Calculations with PET-OMat-S in UPET 0.3.1 provided the elastic constant C33 and bulk modulus for the 9 crystals that contain indium in the following table. No calculation is needed for the mean atomic mass, which is determined by the formula.

| crystal | structure | C33 (GPa) | bulk modulus (GPa) | mean atomic mass (u) |
|---|---|---|---|---|
| Hf4In2BO | P-3m1 | 193.1 | 106.5 | 121 |
| In2SN | R-3m | 159.4 | 88.8 | 69 |
| In2Rh | P4/mmm | 154.3 | 85.3 | 111 |
| Al3GaIn2As6 | P3m1 | 122.7 | 58.4 | 69 |
| Ga2InAs3 | P3m1 | 112.5 | 54.0 | 80 |
| AlInSbP | R3m | 107.2 | 52.7 | 74 |
| GaIn2As3 | P3m1 | 101.5 | 51.5 | 87 |
| In4SbAs3 | P3m1 | 88.8 | 43.5 | 101 |
| InAuSb2 | P3m1 | 69.6 | 43.0 | 139 |

Without a single exception, ranking the entries by bulk modulus gives the same sequence as ranking them by elastic constant C33. The bulk modulus ranges from 43.0 GPa for InAuSb2 to 106.5 GPa for Hf4In2BO. A mean bulk modulus of 46.4 GPa holds for the 3 crystals that contain antimony, against 74.1 GPa for all others.